**Calculated values of band gaps for crystals that contain aluminium**

I ran AM05 calculations in SIESTA 5.4.2 for 10 crystals that contain aluminium, and the table gives the band gaps that came out of them. All structures come from an earlier relaxation with PBE. The column for mean atomic mass needs no calculation. It follows from the formula of each crystal.

```
crystal           band gap (eV)  mean atomic mass (u)
AlGaAsN (R3m)              0.00                  46.4
Ti3AlC (Pm-3m)             0.00                  36.5
Al4Ni3 (C2/m)              0.00                  40.6
ZrHfAl4C5 (R3m)            0.00                  39.8
Ti3AlSi (Pm-3m)            0.00                  39.7
YAl2InN4 (Pmm2)            0.49                  39.2
Al2In3P5 (R3m)             1.28                  55.3
Al5As3P2 (R3m)             1.33                  42.2
Al2GaAs2P (Imm2)           1.51                  50.8
Al2O3 (R-3c)               5.78                  20.4
```

In this table I see no clear relation between the band gap and the mean atomic mass.